### Films that contain oxygen: mean nearest-neighbour distance and surface energy

Listed here are 10 films that contain oxygen together with their mean nearest-neighbour distance and surface energy. The values were computed with PET-MAD-S 1.6+D3(BJ) in UPET 0.3.1.

| crystal | crystal structure | film | mean nearest-neighbour distance (Å) | surface energy (J/m²) |
|---|---|---|---|---|
| TiO2(001) | C2/m | 6.3 Å | 1.8497 | 0.7 |
| ZrO2(100) | Pca2_1 | 5.3 Å | 2.0093 | 1.6 |
| AlGaO3(0001) | R-3 | 8.8 Å | 1.8459 | 1.5 |
| HfWO4(100) | P2_1 | 14.9 Å | 2.0057 | 1.7 |
| LiAlO2(001) | P4_12_12 | 6.3 Å | 1.7321 | 2.0 |
| SiO2(101) | P4_12_12 | 12.3 Å | 1.6113 | 0.8 |
| Ba2LaNbO6(010) | C2/m | 6.1 Å | 2.1263 | 1.2 |
| LuYV2O8(100) | I-4m2 | 3.6 Å | 1.7994 | 0.9 |
| ScInCdO4(11-20) | R3m | 6.8 Å | 2.0722 | 1.3 |
| SrBi2O6(11-20) | P-31m | 11.2 Å | 2.1139 | 1.2 |

The largest mean nearest-neighbour distance in the table is that of Ba2LaNbO6(010), at 2.1263 Å, and the smallest is that of SiO2(101), at 1.6113 Å. No clear connection between the mean nearest-neighbour distance and the surface energy is apparent in these data. A nearly equal mean nearest-neighbour distance (1.8497 Å for TiO2(001), 1.8459 Å for AlGaO3(0001)) does not bring an equal surface energy here: the values are 0.7 J/m² and 1.5 J/m².